**Calculated c-axis product of resistivity and mean free path, volume per atom and lattice parameter c for crystals of space group I-4m2**

We ran PBEsol calculations in GPAW for 11 crystals of space group I-4m2. The table shows the resulting c-axis product of resistivity and mean free path, volume per atom and lattice parameter c.

\begin{tabular}{lrrr}
\hline
crystal & c-axis product of resistivity and mean free path (×10⁻¹⁶ Ω m²) & volume per atom (Å³) & c (Å) \\
\hline
VMoC & 32.040 & 11.6 & 8.067 \\
VWC & 29.411 & 11.7 & 8.046 \\
TiCu2Ag & 19.273 & 13.9 & 7.241 \\
TiAgRu2 & 16.880 & 14.4 & 7.832 \\
AlCuAu2 & 16.414 & 15.1 & 8.305 \\
NbVC & 15.902 & 12.6 & 8.451 \\
AlCuAg2 & 10.147 & 14.9 & 7.994 \\
TiGa2Ag & 7.507 & 15.9 & 8.615 \\
TiAl2Ag & 7.388 & 16.0 & 8.454 \\
PdPtGe & 6.541 & 16.3 & 6.185 \\
NiPtGe & 6.224 & 14.9 & 6.122 \\
\hline
\end{tabular}

Where the volume per atom is larger, the c-axis product of resistivity and mean free path is usually smaller. TiGa2Ag and NiPtGe go against this tendency. TiGa2Ag has the larger volume per atom (15.9 Å³ against 14.9 Å³), but its c-axis product of resistivity and mean free path is larger (7.507 ×10⁻¹⁶ Ω m² against 6.224 ×10⁻¹⁶ Ω m²). Another exception is TiAgRu2 compared with NbVC. The larger volume per atom belongs to TiAgRu2, with 14.4 Å³ versus 12.6 Å³ for NbVC. The c-axis product of resistivity and mean free path of TiAgRu2 is still larger, at 16.880 ×10⁻¹⁶ Ω m² versus 15.902 ×10⁻¹⁶ Ω m² for NbVC.